Films that contain cadmium: band gap, electron affinity and mean nearest-neighbour distance

Listed in this table are 14 films that contain cadmium, together with their band gap, electron affinity and mean nearest-neighbour distance. All values were calculated with PBE using the unnamed code.

```
crystal             crystal structure                     film  band gap (eV)  electron affinity (eV)  mean nearest-neighbour distance (Å)
Cd2SiO4(010)                     Pbam                    9.7 Å            0.6                    4.61                                 1.93
Zn2CdO3(100)                   Cmc2_1                   10.2 Å            0.9                    5.36                                 1.98
Zn4CdO5(10-10)                      –  14 Å, Cd at the surface            0.4                    4.55                                 2.00
MgCd3O4(010)                       Cm                    8.9 Å            1.0                    4.79                                 2.07
ZrCdSeC(11-20)                   P3m1                    4.0 Å            1.2                    2.98                                 2.15
BeCdSn2P4(100)                    I-4                   11.3 Å            0.9                    4.01                                 2.33
Zn3CdSe2S2(11-20)                P3m1                    8.0 Å            1.9                    3.97                                 2.38
Li4CdP2(11-20)                   R-3m                    6.6 Å            0.9                    3.27                                 2.43
ZnCdSe2(11-20)                    R3m                   12.6 Å            1.3                    4.37                                 2.50
CdS(10-10)                   wurtzite                   14.5 Å            1.4                    4.60                                 2.52
ZnCd3Te2Se2(11-20)               P3m1                    8.9 Å            1.5                    4.02                                 2.63
Cd2TeSe(11-20)                    R3m                    4.5 Å            1.9                    3.67                                 2.65
Cd2HgTe2Se(010)                  Imm2                    6.9 Å            1.1                    4.16                                 2.74
MgCdTe2(11-20)                    R3m                    9.3 Å            1.9                    3.72                                 2.78
```

Of the crystals listed, 4 contain oxygen. Their mean band gap is 0.7 eV, compared with 1.4 eV for the others. As a rule, the band gap and the mean nearest-neighbour distance rise together in this table, although individual crystals may depart from this. Compare Zn3CdSe2S2(11-20) and Cd2HgTe2Se(010): the band gap is larger for Zn3CdSe2S2(11-20) (1.9 eV against 1.1 eV), whereas the mean nearest-neighbour distance of Zn3CdSe2S2(11-20) is smaller (2.38 Å against 2.74 Å). This does not follow the tendency. An additional case of this kind is given by ZrCdSeC(11-20) and Li4CdP2(11-20), for which the larger band gap belongs to ZrCdSeC(11-20) (1.2 eV, compared with 0.9 eV for Li4CdP2(11-20)), whereas the mean nearest-neighbour distance of ZrCdSeC(11-20) is smaller (2.15 Å, compared with 2.43 Å).